## Computed change in volume per atom and distance to the site's neighbours for point defects in crystals that contain indium

The values in this table come from PBEsol calculations in the unnamed code and cover the change in volume per atom and distance to the site's neighbours of 13 point defects in crystals that contain indium.

| crystal | crystal structure | defect | change in volume (%) | mean distance to neighbours (Å) |
|---|---|---|---|---|
| Ti3In | P6_3/mmc | Cd-doped, cell of 24 atoms | -0.18 | 2.916 |
| In6Sb2As3P | Cm | Sn-doped, cell of 24 atoms | 0.77 | 2.874 |
| PaInRu2 | I4/mmm | 12.5% Sn, −0.8% biaxial strain in the (001) plane | 0.58 | 2.835 |
| GaIn3Sb3P | Pmm2 | Ge-doped, cell of 32 atoms | 0.72 | 2.706 |
| Ga2InAs3 | Cm | 12.5% Sn, +0.8% biaxial strain in the (10-10) plane | 2.02 | 2.651 |
| InSb | zinc blende | Ge-doped, cell of 32 atoms | -1.38 | 2.625 |
| InCuSe2 | I-42d | 25% As | -0.22 | 2.624 |
| GaInAs2 | P3m1 | Al-doped, cell of 36 atoms | 0.05 | 2.498 |
| Sc3InN2 | P6_3/mmc | As-doped, cell of 36 atoms | 3.60 | 2.496 |
| In2S3 | R-3c | Fe-doped, cell of 40 atoms | -1.41 | 2.475 |
| Ga5InAs6 | Pm | Ge-doped, cell of 48 atoms | 0.02 | 2.422 |
| AlGaIn2P4 | Cm | Ge-doped, −2% biaxial strain in the (001) plane, cell of 32 atoms | 0.58 | 2.370 |
| Y2Sc2In3N7 | Imm2 | 7.14% C | 0.79 | 2.345 |

The change in volume per atom does not follow the distance to the site's neighbours in any clear way here. Al-doped GaInAs2 and As-doped Sc3InN2 have nearly the same distance to the site's neighbours (2.498 Å and 2.496 Å) but clearly different values of the change in volume per atom (0.05 % and 3.60 %).